Table of mean nearest-neighbour distance and density for crystals of space group Fm-3m

The values below are calculated, not measured. They give the mean nearest-neighbour distance and density of 11 crystals of space group Fm-3m, from RPBE runs in GPAW 26.7.0. The mean atomic mass is not a calculated result. It follows from the formula.

```json
[
  {"crystal": "AuW3", "mean nearest-neighbour distance (Å)": 2.797, "mean atomic mass (u)": 187, "density (g/cm³)": 18.456},
  {"crystal": "Ta3Fe", "mean nearest-neighbour distance (Å)": 2.777, "mean atomic mass (u)": 150, "density (g/cm³)": 15.069},
  {"crystal": "Ru3Mo", "mean nearest-neighbour distance (Å)": 2.686, "mean atomic mass (u)": 100, "density (g/cm³)": 11.104},
  {"crystal": "RuMo3", "mean nearest-neighbour distance (Å)": 2.724, "mean atomic mass (u)": 97, "density (g/cm³)": 10.374},
  {"crystal": "Fe3Ge", "mean nearest-neighbour distance (Å)": 2.513, "mean atomic mass (u)": 60, "density (g/cm³)": 8.161},
  {"crystal": "Ba2ZrSnO6", "mean nearest-neighbour distance (Å)": 2.290, "mean atomic mass (u)": 58, "density (g/cm³)": 6.361},
  {"crystal": "LaAl2BiO6", "mean nearest-neighbour distance (Å)": 2.078, "mean atomic mass (u)": 50, "density (g/cm³)": 7.307},
  {"crystal": "K2TaNbO6", "mean nearest-neighbour distance (Å)": 2.194, "mean atomic mass (u)": 45, "density (g/cm³)": 5.576},
  {"crystal": "Sr2TiSnO6", "mean nearest-neighbour distance (Å)": 2.171, "mean atomic mass (u)": 44, "density (g/cm³)": 5.435},
  {"crystal": "LaScAl2O6", "mean nearest-neighbour distance (Å)": 2.043, "mean atomic mass (u)": 33, "density (g/cm³)": 5.159},
  {"crystal": "NaZn2CuH6", "mean nearest-neighbour distance (Å)": 1.978, "mean atomic mass (u)": 22, "density (g/cm³)": 3.805}
]
```

- Crystals with a higher mean atomic mass mostly have a larger mean nearest-neighbour distance as well. There are exceptions.
- RuMo3 and Ru3Mo are a counterexample. With 100 u against 97 u, Ru3Mo has the higher mean atomic mass. But its mean nearest-neighbour distance is smaller: 2.686 Å, against 2.724 Å for RuMo3.
- AuW3 has the largest mean nearest-neighbour distance in the table, 2.797 Å. NaZn2CuH6 has the smallest, 1.978 Å.

The volumes here come from RPBE, which usually makes them slightly too large. The densities are therefore slightly too low.